Given below are estimated Vickers hardness and transverse speed of sound of 6 crystals of four elements, as calculated with HSE06 using the unnamed code.

| crystal | structure | estimated Vickers hardness (GPa) | transverse speed of sound (km/s) |
|---|---|---|---|
| Si3Ge2SnN8 | Pm | 12.83 | 4.312 |
| GaIn3Sb2P2 | R3m | 4.68 | 2.440 |
| SiGe4SnN8 | Pm | 11.87 | 3.895 |
| GaB2SbAs2 | P3m1 | 11.57 | 3.708 |
| Si2Ge3SnN8 | Pm | 12.47 | 4.115 |
| Al2GaSbAs2 | P3m1 | 6.02 | 3.017 |

Sorted by transverse speed of sound, the crystals stand in exactly the same order as sorted by estimated Vickers hardness, without exception. The highest transverse speed of sound is found for Si3Ge2SnN8 (4.312 km/s), the lowest for GaIn3Sb2P2 (2.440 km/s). Averaged over the 3 crystals that contain germanium, the transverse speed of sound is 4.107 km/s. Over the remaining crystals it is 3.055 km/s.